# Band gaps of crystals that contain gallium

For 7 crystals that contain gallium, the band gaps were calculated with vdW-DF-cx in VASP 6.6.1 and are given in the table. The crystal structures had been relaxed beforehand with a different method, r2SCAN+D3(BJ). The mean atomic mass follows from the chemical formula alone.

| crystal | mean atomic mass (u) | band gap (eV) |
|---|---|---|
| Ga3Te2Se (C2/m) | 90.6 | 0.91 |
| Ga6Te4SeS (Cm) | 86.6 | 0.93 |
| Ga3Te2S (C2/m) | 82.7 | 0.95 |
| Ga4In4Se7S (P3m1) | 82.7 | 0.45 |
| K4Ga4Se7S (P3m1) | 63.8 | 0.00 |
| Na4Ga4Se7S (P3m1) | 59.7 | 0.00 |
| Li4Ga4Se7S (P3m1) | 55.7 | 0.00 |

Crystals that contain tellurium, 3 in number, have a mean band gap of 0.93 eV, while the rest average 0.11 eV. Most crystals with a larger band gap also show a higher mean atomic mass. Ga3Te2S has a larger band gap than Ga3Te2Se, 0.95 eV against 0.91 eV. Its mean atomic mass is nevertheless lower, 82.7 u against 90.6 u.